## Elastic constant C33, density, elastic constant C44 and Debye temperature of crystals that contain silicon

Here we turn to 20 crystals that contain silicon, whose elastic constant C33, density, elastic constant C44 and Debye temperature were calculated with PET-OMat-S. All calculations were made in UPET, and the table below sets out the results. It should be kept in mind that such calculations say nothing about whether each of these crystals can actually be made. Some of them exist only on paper.

| crystal | C33 (GPa) | density (g/cm³) | C44 (GPa) | elastic Debye temperature (K) |
|---|---|---|---|---|
| Ta6AlSiC4 (P-6m2) | 381.61 | 12.480 | 175 | 464.8 |
| TaMnSi (P-62m) | 251.31 | 10.609 | 157 | 460.1 |
| Hf2CoPd3Si4 (P-4m2) | 283.84 | 9.259 | 69 | 350.5 |
| HfTiSi (P-62m) | 188.61 | 8.151 | 97 | 387.4 |
| NbCo6Si2Ge4 (P-6m2) | 435.83 | 8.007 | 96 | 516.0 |
| NbCoSi (P-62m) | 258.49 | 7.338 | 132 | 492.0 |
| Hf2SiGeO8 (I-4m2) | 444.27 | 7.102 | 93 | 540.4 |
| TiCoPt3Si10 (R3m) | 246.81 | 6.857 | 29 | 320.2 |
| CrCoSi (P6_3/mmc) | 301.05 | 6.763 | 47 | 480.4 |
| Co3Pt2Si10 (I4/mmm) | 205.44 | 6.658 | 50 | 375.7 |
| ZrCo2Si2 (I4/mmm) | 296.96 | 6.496 | 103 | 541.3 |
| Y2Ni2SiTe (R3m) | 127.86 | 6.213 | 59 | 335.6 |
| TiMoSi2 (P-6m2) | 340.48 | 5.535 | 146 | 506.4 |
| NbVSi2 (R-3m) | 183.24 | 5.237 | 95 | 406.5 |
| MgAg2SiTe4 (I-4) | 50.47 | 5.052 | 20 | 178.1 |
| CoNi4Si10 (I4/mmm) | 183.49 | 4.835 | 57 | 430.5 |
| Si3Ge3SnC (R3m) | 156.93 | 4.476 | 39 | 389.3 |
| Ti4AlSiC2 (P-6m2) | 323.14 | 4.166 | 116 | 719.2 |
| SiGe (P6_3mc) | 166.83 | 3.809 | 48 | 441.0 |
| TiSi3C4 (P-4m2) | 330.75 | 3.341 | 55 | 749.3 |

The Debye temperature spans a range from 178.1 K for MgAg2SiTe4 up to 749.3 K for TiSi3C4. Crystals with a higher Debye temperature tend to have a higher elastic constant C33 as well, though the rule is not without exceptions.

The tendency does not hold for SiGe and Hf2CoPd3Si4. Here the crystal with the higher Debye temperature, SiGe (441.0 K against 350.5 K), has the lower elastic constant C33: 166.83 GPa against 283.84 GPa. If we separate the 4 crystals that contain carbon from the rest, the mean Debye temperature is 580.6 K in the first group and 422.6 K in the second.